**Films that contain copper: density of states near the Fermi level and work function**

What follows is a table of density of states near the Fermi level and work function for 8 films that contain copper, all of it calculated with MS2 in GPAW 26.7.0. I used crystal structures that had already been relaxed with PBEsol.

| crystal | crystal structure | film | DOS within 0.2 eV of the Fermi level (states/eV per atom) | work function (eV) |
|---|---|---|---|---|
| Zr2Cu(110) | I4/mmm | 6.8 Å | 1.29 | 3.9 |
| LaCu2(10-11) | P6/mmm | 13.2 Å | 0.74 | 3.2 |
| Al2Cu(110) | Pmmm | 8.7 Å | 0.41 | 4.3 |
| CuAgPdSn(100) | Pmn2_1 | 9.0 Å | 0.38 | 4.6 |
| CuAu(100) | Pmmn | 8.4 Å | 0.34 | 4.8 |
| Cu2Au(110) | – | 8 Å, Au at the surface | 0.33 | 5.0 |
| Al4Cu3Pt2(110) | – | 12 Å, Pt at the surface | 0.31 | 4.8 |
| ZrCu2P2(0001) | P-3m1 | 18.3 Å | 0.15 | 4.6 |

The work functions range from 3.2 eV for LaCu2(10-11) up to 5.0 eV for Cu2Au(110). Crystals with a higher density of states near the Fermi level mostly turn out to have a smaller work function. The rule does not hold for CuAu(100) compared with ZrCu2P2(0001). Its density of states near the Fermi level is higher (0.34 states/eV per atom versus 0.15 states/eV per atom), but its work function is larger (4.8 eV versus 4.6 eV).